Calculated defect formation energy, maximum shift of a host atom and outward shift of the neighbours of point defects in crystals that contain gallium

The defect formation energy, maximum shift of a host atom and outward shift of the neighbours shown here for 11 point defects in crystals that contain gallium were not measured but calculated, with PBE+D3(BJ) as implemented in GPAW 26.7.0.

| crystal | crystal structure | defect | defect formation energy (eV) | max. shift of a host atom (Å) | mean outward shift of neighbours (Å) |
|---|---|---|---|---|---|
| Ga4Se3S | R3m | Ga vacancy (site 3 of 4), cell of 31 atoms | 2.8 | 1.186 | −0.61 |
| Ga8Se7S | P3m1 | Se vacancy (site 4 of 7), cell of 47 atoms | 2.8 | 0.382 | −0.38 |
| Ga7InSe7S | P3m1 | Se vacancy (site 1 of 7), cell of 47 atoms | 2.9 | 0.368 | −0.37 |
| GaTe | P6_3/mmc | Te vacancy, cell of 31 atoms | 2.7 | 0.308 | −0.30 |
| Ga4Te3Se | P3m1 | Ga-on-Te antisite (site 2 of 3), cell of 32 atoms | 2.0 | 0.065 | 0.00 |
| Ga2TeS | P-6m2 | Ga-on-S antisite, +1.5% biaxial strain in the (0001) plane, cell of 32 atoms | 2.6 | 0.125 | 0.02 |
| Ga2TeSe | P3m1 | Ga-on-Te antisite (site 1 of 2), cell of 32 atoms | 2.1 | 0.085 | 0.03 |
| Ga2SeS | P3m1 | Se-on-S antisite (site 2 of 4), cell of 48 atoms | 0.3 | 0.056 | 0.05 |
| GaIn3Se3S | P3m1 | Ga-on-S antisite, cell of 32 atoms | 2.4 | 0.134 | 0.06 |
| GaInSeS | P3m1 | Se-on-S antisite (site 4 of 4), cell of 48 atoms | 0.2 | 0.065 | 0.06 |
| GaSe | R3m | Ga-on-Se antisite (site 1 of 2), cell of 28 atoms | 2.0 | 0.164 | 0.11 |

On the whole, the defect formation energy increased with the maximum shift of a host atom, so that crystals with a larger maximum shift of a host atom mostly had a higher defect formation energy. This did not hold for the Ga-on-Se antisite in GaSe and the Ga-on-S antisite in Ga2TeS. The maximum shift of a host atom of the Ga-on-Se antisite in GaSe, 0.164 Å, exceeded that of the Ga-on-S antisite in Ga2TeS, 0.125 Å, but the defect formation energy of the Ga-on-Se antisite in GaSe was lower, at 2.0 eV against 2.6 eV. Among these crystals, the Se-on-S antisite in Ga2SeS had the smallest maximum shift of a host atom (0.056 Å) and the Ga vacancy in Ga4Se3S the largest (1.186 Å).